The following table collects Young's modulus and Poisson's ratio for 6 crystals that contain indium. These are calculated values, obtained with r2SCAN+SOC using VASP. The column with the mean atomic mass is not calculated. Its values follow from the formula of each crystal.

| crystal | Young's modulus (GPa) | Poisson's ratio | mean atomic mass (u) |
|---|---|---|---|
| InF3 (ReO3 type) | 97.62 | 0.3315 | 43 |
| Sc2AlInN4 (P4/mmm) | 347.82 | 0.2139 | 36 |
| InAs (wurtzite) | 72.46 | 0.2872 | 95 |
| InN (rock salt) | 279.26 | 0.2553 | 64 |
| ScIn3 (Cu3Au type) | 66.49 | 0.3275 | 97 |
| InSb (wurtzite) | 56.46 | 0.2890 | 118 |

Crystals with a higher mean atomic mass tend to have a lower Young's modulus. The tendency is not without exceptions. Compare InN with InF3: the mean atomic mass of InN, 64 u, is higher than the 43 u of InF3, and yet the Young's modulus of InN, 279.26 GPa, is higher than that of InF3, 97.62 GPa. Among the crystals in the table, Sc2AlInN4 has the highest Young's modulus (347.82 GPa), and InSb has the lowest Young's modulus (56.46 GPa).